### Calculated band gap and shear modulus of crystals of space group R3m that contain oxygen

Listed below are 9 crystals of space group R3m that contain oxygen together with their band gap and shear modulus, as calculated with r2SCAN in VASP 6.6.1.

```
crystal,band gap (eV),shear modulus (GPa)
ScSbO3,3.886,37
Sn4S7O,1.279,33
MgHfO3,2.457,24
RbIO3,3.183,17
LaSbO3,3.951,15
RbBrO3,4.268,15
KClO3,5.587,13
RbClO3,5.734,12
CsClO3,5.851,10
```

There is a general tendency for the shear modulus to be lower where the band gap is larger. Compare ScSbO3 with MgHfO3. Although ScSbO3 has the larger band gap (3.886 eV versus 2.457 eV), its shear modulus of 37 GPa is higher than that of MgHfO3, which is 24 GPa. In the series RbClO3 12 GPa, RbBrO3 15 GPa, RbIO3 17 GPa, only one element changes, moving down a group of the periodic table, and the shear modulus rises at every step. The shear modulus spans a range from 10 GPa for CsClO3 to 37 GPa for ScSbO3.